Below, 7 films that contain fluorine are listed together with their electron affinity and minimum direct gap. All values were computed in CP2K 2026.2 with PBE+D3(BJ). The crystal structures used here had previously been relaxed with PBEsol.

| crystal | crystal structure | film | electron affinity (eV) | minimum direct gap (eV) |
|---|---|---|---|---|
| SrCaF4(101) | P4/mmm | 9.7 Å | 1.24 | 6.649 |
| SrCa2F6(100) | I4/mmm | 7.8 Å | 0.90 | 5.797 |
| NaF(110) | rock salt | 13.1 Å | 1.27 | 4.950 |
| Ba3Cl5F(10-10) | – | 14 Å, F at the surface | 1.94 | 4.906 |
| Sr4H7F(001) | – | 14 Å, F at the surface | 0.99 | 3.136 |
| LaTeF(100) | P4/nmm | 8.5 Å | 3.39 | 1.566 |
| LiAgF4(001) | P2_1/c | 12.1 Å | 8.03 | 0.684 |

A larger electron affinity is, for most entries, accompanied by a smaller minimum direct gap. NaF(110) and Sr4H7F(001) run counter to this tendency. With 1.27 eV, NaF(110) has a larger electron affinity than Sr4H7F(001) with 0.99 eV, but a larger minimum direct gap: 4.950 eV compared with 3.136 eV.

The largest electron affinity in the table belongs to LiAgF4(001) (8.03 eV), the smallest electron affinity to SrCa2F6(100) (0.90 eV). The 3 crystals that contain strontium have a mean electron affinity of 1.04 eV, compared with 3.66 eV for the others.